Calculated band gap and ionisation energy (method PBE, code ABINIT 10.8.3) are tabulated for 13 films that contain hydrogen.

```
crystal	crystal structure	film	band gap (eV)	ionisation energy (eV)
BaHCl(100)	P4/nmm	6.6 Å	3.234	4.581
CaH2(010)	Pnma	7.1 Å	3.158	4.556
AlH3(010)	Pnnm	11.1 Å	2.850	6.247
SrH2(111)	fluorite	16.9 Å	1.275	3.993
RbH(001)	rock salt	9.0 Å	2.704	3.492
Sr3H2F4(111)	–	10 Å, H at the surface	4.371	5.578
LiH(110)	rock salt	8.5 Å	3.216	4.425
Li2PdH4(101)	I4/mmm	14.7 Å	1.624	5.434
KAlHF3(100)	–	7 Å, H at the surface	5.577	7.195
KBH4(110)	F-43m	9.4 Å	5.296	6.522
Cs3HBr2(11-20)	P-6m2	9.8 Å	2.532	3.812
CaHCl(11-20)	P6_3/mmc	7.7 Å	3.316	5.059
Li5H2I3(110)	–	11 Å, H at the surface	2.713	4.080
```

Where the ionisation energy is higher, the band gap is usually larger too. The trend does not hold for Li2PdH4(101) compared with LiH(110). With an ionisation energy of 5.434 eV against 4.425 eV, Li2PdH4(101) still has the smaller band gap, 1.624 eV against 3.216 eV. AlH3(010) and BaHCl(100) also depart from the trend. The ionisation energy of AlH3(010) is higher, 6.247 eV compared with 4.581 eV, but its band gap of 2.850 eV is smaller than the 3.234 eV of BaHCl(100). KAlHF3(100) has the largest band gap in the table (5.577 eV), and SrH2(111) has the smallest band gap (1.275 eV).